For 11 crystals that contain indium, the band gap on the k-point mesh and maximum atomic spin moment given here were obtained from r2SCAN calculations carried out with VASP. Each structure entered these calculations after a prior relaxation with PBE+U. A gap below 0.1 eV counts as zero. Unlike the other columns, the mean atomic mass is derived from the formula rather than calculated.

```
crystal                mean atomic mass (u)  gap on the k-point mesh (eV)  max. spin moment of an atom (μB)
Na2InCoF7 (Ima2)                      32.07                           1.6                               2.8
ScMn3In2O9 (P-3c1)                    38.89                           0.8                               3.7
InNiCuF6 (P4_2nm)                     39.01                           0.0                               1.7
Nb2MnInO8 (C2/c)                      40.30                           0.4                               3.7
SrMn4InO7 (Cmc2_1)                    41.09                           0.0                               4.3
VZnInO4 (P222_1)                      42.16                           0.6                               1.8
Sr5V2InO10 (I4/mmm)                   45.27                           0.0                               1.4
Rb2InFeF6 (Fm-3m)                     45.56                           1.0                               4.2
Sr5Mn2InO10 (I4/mmm)                  45.71                           0.0                               3.3
In2FeO4 (Imma)                        49.93                           0.0                               3.7
BaInCoO4 (P2_12_12_1)                 53.58                           1.2                               2.9
```

No consistent pattern links the band gap on the k-point mesh to the mean atomic mass among the crystals listed. Taken separately, the 3 crystals that contain strontium average 0.0 eV in band gap on the k-point mesh, and the rest average 0.7 eV.